Calculations with Elk at the PBEsol level furnish the minimum direct gaps of the 9 crystals that contain lead collected in the following table. The calculations start from structures that had been relaxed with r2SCAN. The mean atomic mass requires no calculation, being determined by the composition.

| crystal | structure | mean atomic mass (u) | minimum direct gap (eV) |
|---|---|---|---|
| PbTiO3 | cubic perovskite | 61 | 1.59 |
| HfTiPb2O6 | Fm-3m | 74 | 2.47 |
| HfPbO3 | R3m | 87 | 2.94 |
| Cs2PbCl6 | Fm-3m | 76 | 1.35 |
| Pb2SeS | P-4m2 | 131 | 0.88 |
| LaAlPbO4 | I4mm | 62 | 2.34 |
| PbTe | rock salt | 167 | 0.73 |
| Pb2TeSe | P4mm | 155 | 0.48 |
| PbS | rock salt | 120 | 0.33 |

The mean atomic mass and the minimum direct gap broadly move in opposite directions: where the one is higher, the other is usually smaller. Compare HfPbO3 with PbTiO3. With 87 u against 61 u, HfPbO3 has a higher mean atomic mass, yet its minimum direct gap of 2.94 eV is larger than the 1.59 eV of PbTiO3. A similar departure is seen for PbTe relative to PbS: with a mean atomic mass of 167 u against 120 u, PbTe has the higher value, and yet its minimum direct gap is larger, 0.73 eV compared with 0.33 eV for PbS. The minimum direct gap ranges from 0.33 eV for PbS to 2.94 eV for HfPbO3. Averaged over the 4 crystals that contain oxygen, the minimum direct gap is 2.33 eV, compared with 0.75 eV for the others.